Crystals of space group Imm2 that contain oxygen: band gaps

The table lists the band gaps of 7 crystals of space group Imm2 that contain oxygen, as calculated with WC in GPAW. The structures used had been relaxed beforehand with r2SCAN. The mean atomic mass is not a result of the calculations but follows from the chemical formula.

| crystal | mean atomic mass (u) | band gap (eV) |
|---|---|---|
| HfWSi2O8 | 45.54 | 0.2 |
| HfGa2Cu2SnO8 | 49.41 | 0.0 |
| HfTi2WO8 | 48.84 | 0.0 |
| ZrSi2GeO8 | 29.00 | 2.7 |
| HfIn2Cu2SnO8 | 55.85 | 0.0 |
| TiSi2GeO8 | 25.39 | 1.7 |
| Mg2SiH2O5 | 15.87 | 4.4 |

Crystals with a larger band gap tend to have a lower mean atomic mass. One departure is seen for ZrSi2GeO8, whose band gap of 2.7 eV is larger than the 1.7 eV of TiSi2GeO8, while its mean atomic mass of 29.00 u is higher than the 25.39 u of TiSi2GeO8. A mean band gap of 0.1 eV is found for the 4 crystals that contain hafnium. The others average 2.9 eV.